**Worked example: volume per atom, density and formation energy of crystals that contain hafnium**

Consider the following 9 crystals that contain hafnium. Their volume per atom, density and formation energy were calculated using MACE at the MACE-MPA-0 level, and the results are given in the table. Unlike the other columns, the mean atomic mass needs no calculation beyond the formula itself. We cannot tell from such calculations whether every crystal here can be made, and some are known only on paper.

\begin{tabular}{lrrrrr}
\hline
crystal & structure & mean atomic mass (u) & volume per atom (Å³) & density (g/cm³) & formation energy (eV/atom) \\
\hline
Hf3Ti2Ta3 & Pmma & 147 & 19.6 & 12.434 & 0.119 \\
HfPd3 & P6\_3/mmc & 124 & 16.2 & 12.773 & -0.873 \\
Zr2HfSnSe8 & I-4 & 93 & 24.6 & 6.260 & -0.900 \\
ZrHf3N4 & Pmmm & 85 & 11.8 & 12.009 & -1.802 \\
HfNb3Al2C2 & P3m1 & 67 & 15.3 & 7.269 & -0.592 \\
Zr2HfTiSi4 & Pmm2 & 65 & 17.2 & 6.295 & -0.531 \\
Ba2ZrHfO6 & P4/mmm & 64 & 15.1 & 7.020 & -3.453 \\
Sr3Hf2O7 & I4/mmm & 61 & 15.0 & 6.767 & -3.419 \\
HfGeO4 & P4/mmm & 53 & 10.2 & 8.556 & -2.367 \\
\hline
\end{tabular}

Looking down the volume per atom column, the values run from 10.2 Å³ for HfGeO4 up to 24.6 Å³ for Zr2HfSnSe8. Crystals with a larger volume per atom tend, on the whole, to have a higher mean atomic mass as well. This does not hold for every pair. Although the volume per atom of Zr2HfTiSi4 (17.2 Å³) is larger than that of ZrHf3N4 (11.8 Å³), the mean atomic mass of Zr2HfTiSi4 is lower: 65 u against 85 u. Splitting the table, the mean volume per atom is 13.4 Å³ for the 3 crystals that contain oxygen and 17.4 Å³ for the remaining ones.